## The electron affinity and band gap of films that contain magnesium

For 7 films that contain magnesium, the electron affinity and band gap were calculated with HISS using the unnamed code, and the results are collected in the following table. The crystal structures were relaxed beforehand with a different method, HSE06.

| crystal | crystal structure | film | electron affinity (eV) | band gap (eV) |
|---|---|---|---|---|
| MgNiO3(0001) | R-3 | 13.5 Å | 5.5 | 3.38 |
| Mg2ZnCdSe4(100) | I-42m | 11.8 Å | 5.1 | 1.85 |
| Mg2CdHgTe4(11-20) | P3m1 | 9.2 Å | 3.5 | 2.64 |
| MgHgTe2(110) | I-42d | 6.8 Å | 3.5 | 2.53 |
| Mg2CdSeS2(100) | Cmc2_1 | 18.5 Å | 3.2 | 3.96 |
| MgSiO3(110) | Cmcm | 7.7 Å | 2.3 | 5.42 |
| SrMg2As2(10-11) | P-3m1 | 6.8 Å | 2.0 | 2.47 |

Sorting the crystals by electron affinity reveals no consistent pattern in their band gap. In this set, MgNiO3(0001) stands at the top in electron affinity, with 5.5 eV, and SrMg2As2(10-11) at the bottom, with 2.0 eV.